This table gives calculated density of states near the Fermi level and volume per atom for 7 crystals that contain tantalum. The calculations used GAM and were run in VASP 6.6.1.

| crystal | DOS within 0.2 eV of the Fermi level (states/eV per atom) | volume per atom (Å³) |
|---|---|---|
| TaAl3Ni2 (P4/mmm) | 0.388 | 13.47 |
| KBaTa2O6 (Fm-3m) | 0.185 | 13.62 |
| Ba2TaFeO6 (P4/mmm) | 0.184 | 14.13 |
| Ta2CuRu (Cmmm) | 0.752 | 15.61 |
| TaPt2 (I4/mmm) | 0.451 | 16.41 |
| TaPt (CsCl type) | 1.392 | 17.05 |
| Ta4W (I4/m) | 1.004 | 17.80 |

The largest volume per atom belongs to Ta4W (17.80 Å³), the smallest to TaAl3Ni2 (13.47 Å³). There is a general tendency for the volume per atom to be larger when the density of states near the Fermi level is higher. Compared with Ba2TaFeO6, TaAl3Ni2 has a higher density of states near the Fermi level (0.388 states/eV per atom versus 0.184 states/eV per atom) but a smaller volume per atom (13.47 Å³ versus 14.13 Å³), contrary to the general pattern.